**Calculated minimum optical phonon frequency, Debye temperature and longitudinal speed of sound, crystals of four elements**

We calculate minimum optical phonon frequency, Debye temperature and longitudinal speed of sound for 9 crystals of four elements with PET-OMat-S, running UPET, and list the results below.

```
crystal,structure,min. optical phonon at Γ (cm⁻¹),elastic Debye temperature (K),longitudinal speed of sound (km/s)
Ti2CrSiC4,P3m1,108,598.07,8.11
Nb3AlAgMo3,Pmm2,83,321.86,5.25
TiNbW2Si4,Pmm2,77,307.43,5.15
TiCo3Ni3W,Pmm2,132,480.99,5.95
HfTiCN,P4/mmm,225,632.69,7.10
Sc4GaB2N7,Cm,96,611.82,7.41
TiAlGa2P4,Pm,65,350.36,5.78
FeCoCuPd,Pmmm,130,378.48,5.15
Sc3Al3In2N8,Pm,95,526.71,7.19
```

HfTiCN has the highest minimum optical phonon frequency in the table, at 225 cm⁻¹, and TiAlGa2P4 the lowest, at 65 cm⁻¹. We see a general tendency for a higher Debye temperature to go with a higher minimum optical phonon frequency.

Not every pair follows the pattern. For Sc4GaB2N7 and TiCo3Ni3W, the Debye temperatures are 611.82 K and 480.99 K, so Sc4GaB2N7 has the higher Debye temperature, yet the minimum optical phonon frequencies are 96 cm⁻¹ and 132 cm⁻¹, and the minimum optical phonon frequency of Sc4GaB2N7 is the lower one. The comparison of Sc3Al3In2N8 with FeCoCuPd yields a further exception. Here Sc3Al3In2N8 shows the higher Debye temperature, 526.71 K against 378.48 K for FeCoCuPd, and still its minimum optical phonon frequency is lower, namely 95 cm⁻¹ rather than 130 cm⁻¹. For the 3 entries that contain aluminium, the mean minimum optical phonon frequency comes to 81 cm⁻¹. The other entries give 128 cm⁻¹.